Computed electron affinity and band gap for sheets that contain germanium

Below: electron affinity and band gap for 6 sheets that contain germanium, as calculated with PBE0@PBE in GPAW. Geometry: relaxed with PBE+D3(BJ) prior to the calculations recorded here.

| crystal | form | electron affinity (eV) | band gap (eV) |
|---|---|---|---|
| NaGeI3 | single layer | 2.54 | 4.4 |
| SiGe5P6 | single layer | 3.32 | 3.0 |
| Ge2AsP | single layer | 3.20 | 2.8 |
| GeSnS4 | single layer | 4.98 | 2.5 |
| SiGeP2 | 2 layers | 3.41 | 2.2 |
| GeP | 2 layers | 3.60 | 1.8 |

The band gap ranged from 1.8 eV for GeP up to 4.4 eV for NaGeI3. Crystals with a larger band gap mostly had a smaller electron affinity. Against this tendency, the electron affinity of SiGe5P6 (3.32 eV) was larger than that of Ge2AsP (3.20 eV), even though SiGe5P6 had the larger band gap (3.0 eV against 2.8 eV).